Calculated Fermi velocity, Poisson's ratio, elastic constant C11 and Debye temperature of crystals that contain lanthanum

The following table contains calculated values of the Fermi velocity, Poisson's ratio, elastic constant C11 and Debye temperature for 11 crystals that contain lanthanum. The calculations were performed in VASP 6.6.1 with r2SCAN.

\begin{tabular}{lrrrrr}
\hline
crystal & structure & mean Fermi velocity (×10⁵ m/s) & Poisson's ratio & C11 (GPa) & elastic Debye temperature (K) \\
\hline
LaAu3 & P4/mmm & 7.05 & 0.43 & 109.11 & 114.51 \\
LaAg2 & P6/mmm & 4.57 & 0.37 & 106.01 & 165.87 \\
La3In & Cu3Au type & 2.91 & 0.30 & 59.01 & 172.39 \\
LaCd & CsCl type & 2.96 & 0.32 & 57.98 & 178.97 \\
LaIn & CsCl type & 4.19 & 0.31 & 64.49 & 192.21 \\
La3Mg & Cu3Au type & 3.77 & 0.23 & 52.24 & 194.94 \\
LaTe & rock salt & 6.70 & 0.32 & 144.68 & 196.01 \\
LaSn3 & Cu3Au type & 6.62 & 0.29 & 86.86 & 218.55 \\
LaIn3 & Cu3Au type & 6.19 & 0.26 & 93.02 & 225.75 \\
LaGa3 & Cu3Au type & 6.37 & 0.25 & 110.48 & 277.85 \\
LaO & rock salt & 7.16 & 0.28 & 265.91 & 387.58 \\
\hline
\end{tabular}

The Debye temperature ranges from 114.51 K for LaAu3 to 387.58 K for LaO. The data indicate that Debye temperature and Poisson's ratio tend to move in opposite directions. A higher Debye temperature is mostly accompanied by a lower Poisson's ratio.

This does not hold for LaO and La3Mg. The Debye temperature is 387.58 K for LaO and 194.94 K for La3Mg, whereas the Poisson's ratio is 0.28 for LaO and 0.23 for La3Mg, so that the Poisson's ratio of LaO is higher. A further exception concerns LaTe and La3In: LaTe has the higher Debye temperature (196.01 K against 172.39 K), yet its Poisson's ratio (0.32) is higher than that of La3In (0.30). For La3Mg and LaTe, the Debye temperature differs only slightly (194.94 K against 196.01 K), whereas the Poisson's ratio differs markedly (0.23 against 0.32).